Values of ionisation energy and band gap for films that contain germanium

Values of ionisation energy and band gap are given for 9 films that contain germanium. They were obtained from PBEsol calculations run in SIESTA 5.4.2.

| crystal | crystal structure | film | ionisation energy (eV) | band gap (eV) |
|---|---|---|---|---|
| HfGeO4(101) | I4_1/a | 8.8 Å | 6.07 | 3.35 |
| SiGeO4(100) | P-42_1m | 8.6 Å | 8.26 | 2.84 |
| Ge3Sn(11-20) | P3m1 | 4.2 Å, H-capped | 5.30 | 2.69 |
| SiGeSn2(11-20) | P3m1 | 4.3 Å, H-capped | 5.27 | 2.30 |
| SiGe2Sn(11-20) | P3m1 | 6.2 Å, H-capped | 4.96 | 1.86 |
| SiGe3(11-20) | P3m1 | 9.9 Å, H-capped | 4.45 | 1.20 |
| SiGeSn(100) | C2/m | 6.2 Å, H-capped | 4.69 | 1.06 |
| Si5Ge(010) | Imm2 | 17.4 Å, H-capped | 4.48 | 0.73 |
| Ge15Sb2N18(0001) | – | 8 Å, Sb at the surface | 5.02 | 0.72 |

Crystals with a higher ionisation energy tend to have a larger band gap. Counter to this, Ge15Sb2N18(0001) combines a higher ionisation energy than SiGe3(11-20) (5.02 eV against 4.45 eV) with a smaller band gap (0.72 eV against 1.20 eV).